**Calculated volume per atom and Fermi velocity of crystals of two elements**

Listed are 15 crystals of two elements together with their volume per atom and Fermi velocity. The numbers come from calculations with OFR2, run in VASP.

```
crystal	structure	volume per atom (Å³)	mean Fermi velocity (×10⁵ m/s)
V2In	I4/mmm	15.647	3.6
V2Al	I4/mmm	13.856	2.8
PtMo	Pmma	14.966	3.8
LuTe	WC type	26.770	3.7
PtRu	WC type	14.289	3.6
GaAs	rock salt	18.555	9.2
MoB	Cmcm	10.257	5.8
NbNi3	I4/mmm	11.938	4.0
TiTe	WC type	20.777	2.0
BeTe	NiAs type	19.069	5.3
YTe	WC type	28.630	2.7
Zn2Si	antifluorite	16.368	10.0
V2Ga	I4/mmm	13.497	2.7
CdPt	P4/mmm	16.822	10.2
VRh3	Cu3Au type	13.309	5.0
```

The highest Fermi velocity in the table belongs to CdPt, at 10.2 ×10⁵ m/s. At the other end, TiTe has the lowest Fermi velocity, at 2.0 ×10⁵ m/s. The Fermi velocity does not appear to depend in any clear way on the volume per atom for these crystals. Consider V2Al 2.8 ×10⁵ m/s, V2Ga 2.7 ×10⁵ m/s, V2In 3.6 ×10⁵ m/s. Only one element differs between neighbours, moving down a group, and the Fermi velocity changes direction along the way.